## Results for crystals of space group C2/c that contain germanium: density and band gap

The table lists the density and band gap of 9 crystals of space group C2/c that contain germanium. All values were calculated with r2SCAN in VASP.

```
crystal    density (g/cm³)  band gap (eV)
Al2Ge2O7              4.09          4.357
GeO2                  3.77          4.247
Ga2Ge2O7              4.96          3.462
MgZnGe2O6             4.98          3.095
Ge2SnO6               4.98          3.044
SiGe2                 4.40          0.693
Ge3TeSe2              5.85          0.239
TiSiGe                5.51          0.000
Ni5Ge3                8.76          0.000
```

The 5 crystals that contain oxygen have a mean band gap of 3.641 eV. For the others, the mean is 0.233 eV. In most cases, a higher density goes with a smaller band gap. The tendency fails for MgZnGe2O6 and SiGe2. Of the two, MgZnGe2O6 has the higher density, with 4.98 g/cm³ against 4.40 g/cm³. But the band gap of MgZnGe2O6 is larger: 3.095 eV against 0.693 eV.